Here are 9 crystals that contain scandium. We calculated their band gaps with PBEsol, using Elk 10.4.9. The geometries here were relaxed with r2SCAN first. These calculations used them as they were. The mean atomic mass isn't a calculated result. It follows straight from the formula.

```
crystal        structure  band gap (eV)  mean atomic mass (u)
ScAl2             P6/mmm          0.000                    33
Sc2AlP3            P-6m2          0.000                    35
YSc2AlN4            Pmmm          0.190                    33
ScN             P6_3/mmc          0.370                    29
ScAuSi      half-Heusler          0.381                    90
YSc3In2N6           Amm2          0.785                    45
Sc2AlIn3N6          P2/m          0.904                    45
YSc2In2N5           C2/m          1.372                    48
ScAl3N4            Pm-3m          1.961                    23
```

Compare the mean atomic mass with the band gap. There's no clear pattern in this table. Average the band gap over the 6 crystals that contain nitrogen. You get 0.930 eV. Over the rest, 0.127 eV. Measured band gaps are usually larger than those from PBEsol.